## Point defects in crystals that contain lead, computed defect formation energy, gap between filled and empty levels and maximum shift of a host atom

Calculations with rev-vdW-DF2 in VASP gave defect formation energy, gap between filled and empty levels and maximum shift of a host atom for 11 point defects in crystals that contain lead. The results are listed below.

\begin{tabular}{lrrrrr}
\hline
crystal & crystal structure & defect & defect formation energy (eV) & gap between filled and empty levels (eV) & max. shift of a host atom (Å) \\
\hline
PbBr2 & P6\_3mc & Br-on-Pb antisite, cell of 24 atoms & 0.67 & 0.20 & 0.1 \\
CdPbSe2 & P3m1 & Cd-on-Pb antisite (site 2 of 2), cell of 32 atoms & 0.45 & 0.80 & 0.4 \\
PbBi2Te4 & R3m & Cu interstitial, cell of 29 atoms & 0.63 & 0.00 & 0.3 \\
SnPbTeSe & P4/nmm & Sn vacancy, cell of 31 atoms & 1.08 & 0.00 & 0.1 \\
ZnPbS2 & P6\_3mc & Pb-on-S antisite (4-fold site), cell of 32 atoms & 2.81 & 0.00 & 0.4 \\
SnPbO2 & P4mm & Sn-on-Pb antisite, cell of 32 atoms & -0.39 & 0.68 & 0.1 \\
CdPbSeS & R3m & S-on-Se antisite, cell of 28 atoms & -0.25 & 0.77 & 0.1 \\
Sr2Pb2SO3 & Fmm2 & S vacancy, cell of 31 atoms & 3.13 & 0.00 & 0.7 \\
SnPb4Te2S3 & R3m & Pb vacancy (site 1 of 4), cell of 29 atoms & 1.81 & 0.07 & 0.5 \\
Pb2SeS & P4/nmm & Se-on-Pb antisite (next to 1 S and 5 Se), cell of 32 atoms & 2.24 & 0.21 & 0.3 \\
MgPb3O4 & P4mm & Pb vacancy (site 1 of 3), cell of 31 atoms & 4.11 & 0.00 & 0.2 \\
\hline
\end{tabular}

- For the 4 crystals that contain selenium, the gap between filled and empty levels averages 0.45 eV. For the remaining crystals it averages 0.14 eV.
- A higher defect formation energy mostly goes with a smaller gap between filled and empty levels.
- The Se-on-Pb antisite in Pb2SeS does not follow this. Its defect formation energy is higher than that of the Cu interstitial in PbBi2Te4, 2.24 eV against 0.63 eV. Yet its gap between filled and empty levels is larger: 0.21 eV against 0.00 eV.
- The Cd-on-Pb antisite in CdPbSe2 and the Sn-on-Pb antisite in SnPbO2 form a further exception. The Cd-on-Pb antisite in CdPbSe2 has the higher defect formation energy (0.45 eV, with −0.39 eV for the Sn-on-Pb antisite in SnPbO2). Its gap between filled and empty levels is nevertheless larger (0.80 eV, with 0.68 eV for the Sn-on-Pb antisite in SnPbO2).

Conditions: neutral defects, with atoms exchanged with the pure elements.